# Longitudinal speed of sound and lattice parameter a for a set of crystals of the Cu3Au type that contain aluminium

For 8 crystals of the Cu3Au type that contain aluminium, the longitudinal speed of sound and lattice parameter a below were calculated with PBE in VASP.

| crystal | longitudinal speed of sound (km/s) | a (Å) |
|---|---|---|
| AlPt3 | 4.5 | 3.9169 |
| Al3Ag | 4.8 | 4.0774 |
| TiAl3 | 7.7 | 3.9792 |
| AlAg3 | 3.9 | 4.0926 |
| YAl3 | 6.5 | 4.2587 |
| Mg3Al | 6.2 | 4.3792 |
| LiAl3 | 7.3 | 4.0247 |
| Al3Rh | 6.1 | 3.8741 |

The longitudinal speed of sound ranges from 3.9 km/s for AlAg3 to 7.7 km/s for TiAl3. No clear link between lattice parameter a and longitudinal speed of sound appears in these data.